**Formation energy and bulk modulus of crystals that contain vanadium: calculated values**

In the table that follows, 7 crystals that contain vanadium are listed together with their formation energy and bulk modulus. These values were not measured but calculated, with HSE06 in the unnamed code.

| crystal | formation energy (eV/atom) | bulk modulus (GPa) |
|---|---|---|
| VCrNi8 (P4/m) | 0.209 | 234.49 |
| V6SnSb (Pm-3) | -0.264 | 192.69 |
| VWB4 (Pmma) | -0.414 | 332.45 |
| VMoSi4 (Cmme) | -0.498 | 212.36 |
| VPdPt (Pmmm) | -0.502 | 248.33 |
| VW2N3 (R32) | -0.528 | 411.35 |
| VMo2N3 (R32) | -0.632 | 393.67 |

Of all the crystals listed, VW2N3 had the highest bulk modulus and V6SnSb the lowest. In most cases, a crystal with a higher formation energy than another had a lower bulk modulus. An exception was found in VCrNi8 and V6SnSb. Although the formation energy was higher for VCrNi8 (0.209 eV/atom) than for V6SnSb (-0.264 eV/atom), the bulk modulus of VCrNi8 was higher: 234.49 GPa against 192.69 GPa.